### Calculated band gap and density of crystals of space group I4/mmm that contain oxygen

The band gap and density listed here for 15 crystals of space group I4/mmm that contain oxygen are calculated values (vdW-DF-cx, SIESTA). Unlike the other columns, the mean atomic mass is fixed by the formula alone.

```
crystal       mean atomic mass (u)  band gap (eV)  density (g/cm³)
Mg3Cd2O5                     37.77            0.9            5.504
La2CuO4                      57.91            0.0            7.226
La2PtO4                      76.70            0.0            8.549
Ba3SeO2                      87.16            1.9            5.361
La2PdO4                      64.03            0.0            7.341
Li3SbO4                      25.82            1.4            4.500
Sr2ZnCu2S2O2                 51.54            1.0            5.493
Ca3SeO2                      38.53            2.3            3.487
As2SeO2                      52.16            0.0            5.886
Ca2GeO4                      30.97            2.8            4.310
Ba2SnO4                      65.34            2.4            6.494
Pb3SeO2                     122.09            0.0            9.142
K4Br2O                       47.46            1.1            2.507
Sr2TiO4                      41.01            2.0            5.024
Zr2HfO6                      50.77            3.3            7.733
```

The density is highest for Pb3SeO2 (9.142 g/cm³) and lowest for K4Br2O (2.507 g/cm³). On the whole, the mean atomic mass is higher for crystals whose density is higher.

Not every pair fits. Although the density of Zr2HfO6 is higher than that of Ba3SeO2 (7.733 g/cm³, 5.361 g/cm³), its mean atomic mass, 50.77 u, is lower than the 87.16 u of Ba3SeO2. Ba3SeO2 has the heavier atoms but is still the less dense of the two, because its atoms take up more room: 27.00 Å³ per atom against 10.90 Å³ for Zr2HfO6. The 3 crystals that contain lanthanum have a mean density of 7.705 g/cm³, the others one of 5.453 g/cm³.